# Minimum direct gap and effective electron mass of crystals that contain oxygen

The table lists the minimum direct gap and effective electron mass of 9 crystals that contain oxygen, as calculated with PW91 in SIESTA. Structural relaxation was carried out in advance with LDA.

\begin{tabular}{lrrr}
\hline
crystal & structure & minimum direct gap (eV) & electron mass (mₑ) \\
\hline
AlGaO3 & R3c & 4.30 & 0.349 \\
ScGa2PO7 & Cm & 4.20 & 0.475 \\
SrCaHf2O6 & P4/mmm & 3.82 & 0.471 \\
SrCaZr2O6 & P4/mmm & 3.41 & 0.483 \\
BaCaHfTiO6 & I-4 & 2.85 & 1.845 \\
SrCaTi2O6 & P4/mmm & 2.04 & 0.521 \\
ZrTi2Pb3O9 & P4mm & 1.89 & 0.783 \\
SrCaSn2O6 & P4/mmm & 1.79 & 0.217 \\
Mg3Zn5O8 & Pm & 1.78 & 0.246 \\
\hline
\end{tabular}

Of all entries, the minimum direct gap is largest for AlGaO3 (4.30 eV) and smallest for Mg3Zn5O8 (1.78 eV). The values in the table give no indication of a clear link between the minimum direct gap and the effective electron mass. In the series SrCaTi2O6 2.04 eV, SrCaZr2O6 3.41 eV, SrCaHf2O6 3.82 eV, a single element is replaced by the next one down its group, and the minimum direct gap rises at each step. When the 3 crystals that contain titanium are taken separately, their mean minimum direct gap is 2.26 eV, against 3.22 eV for all others.